Lattice parameter a, Young's modulus and Debye temperature of crystals of space group P3m1 that contain sulfur

Listed below are 10 crystals of space group P3m1 that contain sulfur with their lattice parameter a, Young's modulus and Debye temperature, as computed with MACE-MPA-0+D3(BJ) in MACE.

```json
[
  {"crystal": "Zn3Hg3Te5S", "a (Å)": 4.4001, "Young's modulus (GPa)": 35, "elastic Debye temperature (K)": 149.11},
  {"crystal": "ZnHg2Te2S", "a (Å)": 4.3675, "Young's modulus (GPa)": 24, "elastic Debye temperature (K)": 119.69},
  {"crystal": "Mg2Cd4SeS5", "a (Å)": 4.1227, "Young's modulus (GPa)": 37, "elastic Debye temperature (K)": 206.95},
  {"crystal": "NaLiS2", "a (Å)": 4.1199, "Young's modulus (GPa)": 35, "elastic Debye temperature (K)": 313.61},
  {"crystal": "MgHgS2", "a (Å)": 4.1027, "Young's modulus (GPa)": 36, "elastic Debye temperature (K)": 186.78},
  {"crystal": "Zn2Cd4SeS5", "a (Å)": 4.0420, "Young's modulus (GPa)": 41, "elastic Debye temperature (K)": 204.85},
  {"crystal": "MgZnCdS3", "a (Å)": 3.9726, "Young's modulus (GPa)": 51, "elastic Debye temperature (K)": 268.34},
  {"crystal": "Mg3Zn2CdS6", "a (Å)": 3.9498, "Young's modulus (GPa)": 53, "elastic Debye temperature (K)": 293.52},
  {"crystal": "MgBeHg2S4", "a (Å)": 3.9230, "Young's modulus (GPa)": 41, "elastic Debye temperature (K)": 200.79},
  {"crystal": "Zn3Be2HgS6", "a (Å)": 3.7136, "Young's modulus (GPa)": 78, "elastic Debye temperature (K)": 321.53}
]
```

Of the crystals listed, Zn3Be2HgS6 has the highest Debye temperature (321.53 K) and ZnHg2Te2S the lowest (119.69 K). In general, the Debye temperature is higher where the Young's modulus is higher. Contrary to this tendency, the Debye temperature of Zn2Cd4SeS5 (204.85 K) is lower than that of NaLiS2 (313.61 K), even though the Young's modulus of Zn2Cd4SeS5 (41 GPa) is higher than that of NaLiS2 (35 GPa).

It cannot be inferred from these calculations that all of the crystals are obtainable in practice, and some have so far been proposed only theoretically.